The table lists the outward shift of the neighbours, maximum shift of a host atom and defect formation energy of 10 point defects in crystals that contain silicon, calculated with PET-OMat-S in UPET 0.3.1.

| crystal | crystal structure | defect | mean outward shift of neighbours (Å) | max. shift of a host atom (Å) | defect formation energy (eV) |
|---|---|---|---|---|---|
| Si6GeSn | P-42m | Si-on-Ge antisite, cell of 32 atoms | -0.045 | 0.04 | 0.0 |
| TiPd5Si | P4/mmm | Ti-on-Si antisite, cell of 28 atoms | 0.054 | 0.06 | 1.7 |
| W2MoSi6 | Fmmm | Si-on-W antisite, cell of 27 atoms | 0.039 | 0.09 | 4.4 |
| ZrSiS | P4/nmm | Zr vacancy, cell of 23 atoms | 0.000 | 0.10 | 4.6 |
| YIr2Si2 | P4/nmm | Si vacancy (5-fold site), cell of 29 atoms | -0.087 | 0.12 | 3.7 |
| WMo2Si6 | C222 | W vacancy, cell of 35 atoms | -0.074 | 0.12 | 2.4 |
| Ti5Si3 | P6_3/mcm | Ti-on-Si antisite, cell of 32 atoms | 0.013 | 0.13 | 4.3 |
| CoNi3Si3Ge | Pm | Ge-on-Ni antisite (next to 2 Co, 2 Ge, 2 Ni and 4 Si), cell of 32 atoms | 0.071 | 0.28 | 2.5 |
| SiGe | zinc blende | Ge vacancy, cell of 53 atoms | -0.326 | 0.33 | 3.4 |
| ZrPtSi2 | Pmma | Zr-on-Pt antisite, cell of 32 atoms | 0.207 | 1.10 | 0.7 |

The outward shift of the neighbours does not follow the maximum shift of a host atom in any clear way here. Of the crystals listed, the Zr-on-Pt antisite in ZrPtSi2 has the largest maximum shift of a host atom (1.10 Å) and the Si-on-Ge antisite in Si6GeSn the smallest (0.04 Å).

Defect energies are for neutral defects, with atoms exchanged against the pure elements.